Computed band gaps across crystals of space group P-4m2 that contain nitrogen

Runs with LAK in VASP 6.6.1 give the band gaps of 8 crystals of space group P-4m2 that contain nitrogen shown below. A prior relaxation with r2SCAN supplies the structures used here. The formula alone fixes the mean atomic mass, so no calculation enters that column.

```
crystal     mean atomic mass (u)  band gap (eV)
Al4SbP2N                      38            0.7
Al2Ga3InN6                    38            2.2
In4SbP2N                      82            0.0
In3AgSe2N2                    80            0.0
ScAl2Ga3N6                    33            3.2
YAl2Ga3N6                     36            2.4
Ga4SbP2N                      60            0.2
Ga2AsN                        57            0.0
```

Down one group, the band gap falls at each step: Al4SbP2N 0.7 eV, Ga4SbP2N 0.2 eV, In4SbP2N 0.0 eV. A higher mean atomic mass mostly comes with a smaller band gap. Exceptions exist, among them Ga4SbP2N and Ga2AsN. The mean atomic mass of Ga4SbP2N is higher (60 u versus 57 u), while its band gap is larger (0.2 eV versus 0.0 eV).